### Calculated band gap, density and volume per atom for crystals that contain tellurium

We calculated the band gap, density and volume per atom of 20 crystals that contain tellurium with LDA, using the unnamed plane-wave code, and collect the values below. Mean atomic masses are taken from the formulas and do not depend on the calculations.

| crystal | band gap (eV) | mean atomic mass (u) | density (g/cm³) | volume per atom (Å³) |
|---|---|---|---|---|
| PtTe (NiAs type) | 0.00 | 161.3 | 12.76 | 21.0 |
| BeTe (zinc blende) | 1.79 | 68.3 | 5.30 | 21.4 |
| PtTe (R-3m) | 0.00 | 161.3 | 12.18 | 22.0 |
| As2Te (I4_1/amd) | 0.00 | 92.5 | 6.72 | 22.9 |
| MoTe2 (P2_1/m) | 0.00 | 117.0 | 8.08 | 24.1 |
| TiTe2 (CdI2 type) | 0.00 | 101.0 | 6.82 | 24.6 |
| HgTe (rock salt) | 0.00 | 164.1 | 10.38 | 26.3 |
| GaGeTe (R-3m) | 0.03 | 90.0 | 5.64 | 26.5 |
| HgTe (P3_221) | 0.38 | 164.1 | 9.53 | 28.6 |
| PbTe (CsCl type) | 0.00 | 167.4 | 9.54 | 29.1 |
| GeSb2Te4 (I-4m2) | 0.00 | 118.1 | 6.53 | 30.1 |
| AgInTe2 (chalcopyrite) | 0.00 | 119.5 | 6.22 | 31.9 |
| BiTe (rock salt) | 0.00 | 168.3 | 8.73 | 32.0 |
| MgTe (zinc blende) | 2.38 | 76.0 | 3.91 | 32.3 |
| PbTe (rock salt) | 0.57 | 167.4 | 8.56 | 32.5 |
| HgTe (zinc blende) | 0.00 | 164.1 | 8.18 | 33.3 |
| SrTe (rock salt) | 1.44 | 107.6 | 5.14 | 34.8 |
| Tl2Te (antifluorite) | 0.79 | 178.8 | 8.15 | 36.4 |
| BaTe (rock salt) | 1.36 | 132.5 | 5.43 | 40.5 |
| SnTe (zinc blende) | 0.00 | 123.2 | 4.92 | 41.6 |

As the density grows, the mean atomic mass tends to grow with it, though not in every case. An exception appears between PtTe (NiAs type) (density 12.76 g/cm³, mean atomic mass 161.3 u) and Tl2Te (density 8.15 g/cm³, mean atomic mass 178.8 u). The density is higher for PtTe (NiAs type), but its mean atomic mass is lower.

The lower density of Tl2Te relative to PtTe (NiAs type) comes from the room its atoms take up, 36.4 Å³ per atom versus 21.0 Å³, and this outweighs their higher mass. The density barely separates MoTe2 (8.08 g/cm³) from HgTe (zinc blende) (8.18 g/cm³), while the mean atomic mass does: 117.0 u against 164.1 u. With LDA, calculated band gaps usually fall below measured values.